Calculations with PET-MAD-S 1.6 in UPET 0.3.1 were made for 11 crystals that contain indium, and the volume per atom, Debye temperature and longitudinal speed of sound obtained from them are listed below.

```
crystal              volume per atom (Å³)  elastic Debye temperature (K)  longitudinal speed of sound (km/s)
Al2Ga2InN5 (Imm2)                    11.7                         637.04                                7.74
Sc2InBN4 (P2/m)                      12.9                         517.99                                6.51
Y2Sc2InN5 (Immm)                     13.0                         643.62                                7.59
In4As2PN (R3m)                       24.2                         259.59                                4.37
Ga4InSb3P2 (Imm2)                    26.2                         280.76                                4.39
InAs (zinc blende)                   28.4                         224.55                                3.95
GaInSbAs (Pmm2)                      28.6                         243.55                                4.00
AlInSbAs (Pmm2)                      28.7                         250.61                                4.26
Al5InSb6 (Pmm2)                      30.4                         251.83                                4.30
In4Sb3As (P-4m2)                     33.2                         206.38                                3.68
LiIn3Sb2Te2 (P-4m2)                  34.0                         178.72                                3.21
```

The volume per atom ranged from 11.7 Å³ for Al2Ga2InN5 to 34.0 Å³ for LiIn3Sb2Te2. The volume per atom and the longitudinal speed of sound largely ran against each other: a larger volume per atom usually came with a lower longitudinal speed of sound. An exception was found in Al5InSb6 and InAs. Although the volume per atom was larger for Al5InSb6 (30.4 Å³) than for InAs (28.4 Å³), the longitudinal speed of sound of Al5InSb6 was higher: 4.30 km/s against 3.95 km/s. The mean volume per atom was 15.4 Å³ for the 4 crystals that contain nitrogen and 29.9 Å³ for the others.